### Band gap and mean nearest-neighbour distance: calculated values for crystals that contain gallium

The 13 crystals that contain gallium in this table are compared by band gap and mean nearest-neighbour distance. The calculations used r2SCAN+D3(BJ)-ATM and were run in the unnamed code. The mean atomic mass follows from the formula of each crystal and therefore does not depend on the calculations.

```
crystal,structure,mean atomic mass (u),band gap (eV),mean nearest-neighbour distance (Å)
ScAlGaInO6,Cm,35.25,3.1,1.91
AlGa4InN6,Cm,42.06,2.2,1.93
Ga3InO6,R-3,42.00,2.9,1.95
GaInAg2O4,C2/m,58.03,0.9,2.04
Ga2Cu2SeS3,C2,55.21,1.1,2.30
GaS,R3m,50.89,1.9,2.33
Ga3As2P,Imm2,65.00,1.5,2.38
Ga4Se3S,Pm,68.48,1.6,2.41
Ga6As5P,P3m1,68.66,1.1,2.42
Ga4TeSeS2,P3m1,68.70,0.9,2.43
Ga5SbAs4,Imm2,77.01,0.6,2.46
Ga2InAs3,P6_3mc,79.84,0.4,2.48
GaSb,zinc blende,95.74,0.5,2.64
```

No crystal in the table exceeds the mean nearest-neighbour distance of GaSb, which is 2.64 Å, and none falls below that of ScAlGaInO6, which is 1.91 Å. Sorted by mean atomic mass, the crystals fall roughly into the same order by mean nearest-neighbour distance. A higher mean atomic mass usually comes with a larger mean nearest-neighbour distance. Compare GaInAg2O4 (mean atomic mass 58.03 u, mean nearest-neighbour distance 2.04 Å) with GaS (mean atomic mass 50.89 u, mean nearest-neighbour distance 2.33 Å). The mean atomic mass is higher for GaInAg2O4, but the mean nearest-neighbour distance is smaller, contrary to the tendency.